# Exercise on crystals with the rock-salt structure: density and volume per atom

For this exercise we calculated the density and volume per atom of 9 crystals with the rock-salt structure with PBEsol+D4, using VASP 6.6.1, and collected the results in the table. The mean atomic mass in the table is not a result of the calculations. It follows from the formula alone.

```
crystal,mean atomic mass (u),density (g/cm³),volume per atom (Å³)
LiH,4,0.858,7.69
ZrC,52,6.786,12.63
MnS,43,4.985,14.49
CdS,72,6.283,19.09
NaCl,29,2.237,21.69
CdSe,96,7.249,21.92
TlS,118,8.561,22.93
BaS,85,4.439,31.68
PbTe,167,8.527,32.60
```

Compare the mean atomic mass with the volume per atom: where one is higher, the other is usually larger too. The tendency does not hold for ZrC and NaCl. The mean atomic mass of ZrC is higher, 52 u against 29 u, but its volume per atom, 12.63 Å³, is smaller than that of NaCl, 21.69 Å³. No crystal in the table exceeds PbTe in volume per atom (32.60 Å³), and none falls below LiH (7.69 Å³).